Calculations with PBE in the unnamed code provided the bulk modulus, Young's modulus and elastic constant C13 of the 20 crystals of three elements listed here.

| crystal | structure | bulk modulus (GPa) | Young's modulus (GPa) | C13 (GPa) |
|---|---|---|---|---|
| Ga2HgS4 | I-4 | 36.7 | 53.18 | 29.76 |
| Si4GeSn | P3m1 | 69.9 | 119.12 | 30.44 |
| NiPtF6 | R-3 | 40.8 | 69.89 | 37.90 |
| GaAlP2 | R3m | 79.8 | 121.87 | 38.19 |
| CaClF | P4/nmm | 46.4 | 57.86 | 38.85 |
| In3As2P | I-4m2 | 51.8 | 68.51 | 39.92 |
| TaAgS3 | R3c | 68.2 | 50.21 | 46.75 |
| ZnSnP2 | I-42d | 64.9 | 97.40 | 47.34 |
| ZnSiAs2 | I-42d | 66.8 | 105.01 | 48.26 |
| CrWO6 | P4/mmm | 208.6 | 285.16 | 54.26 |
| Ti6GaPb | P-6m2 | 112.6 | 58.63 | 69.45 |
| AlInO3 | R3c | 168.0 | 237.85 | 81.40 |
| AlInO3 | R-3c | 180.0 | 187.89 | 82.78 |
| ZnCdO2 | P3m1 | 103.5 | 72.54 | 83.17 |
| CeSnO4 | I4_1/amd | 133.9 | 91.90 | 99.29 |
| Sc3Ga5N8 | P3m1 | 152.4 | 172.92 | 99.32 |
| ZnCdO2 | P-4m2 | 108.8 | 74.80 | 100.65 |
| SnSiO4 | P-42_1m | 204.6 | 304.69 | 148.02 |
| MnFe6Co | P4/mmm | 194.3 | 245.10 | 154.69 |
| WMoN2 | P3m1 | 278.8 | 204.73 | 231.71 |

The bulk modulus and the elastic constant C13 tend to rise together: a higher bulk modulus usually comes with a higher elastic constant C13. CrWO6 and ZnCdO2 (P-4m2) run against this tendency. The bulk modulus is 208.6 GPa for CrWO6 and 108.8 GPa for ZnCdO2 (P-4m2), but the elastic constant C13 of CrWO6, 54.26 GPa, is lower than that of ZnCdO2 (P-4m2), 100.65 GPa. The highest bulk modulus belongs to WMoN2 (278.8 GPa). The lowest belongs to Ga2HgS4 (36.7 GPa).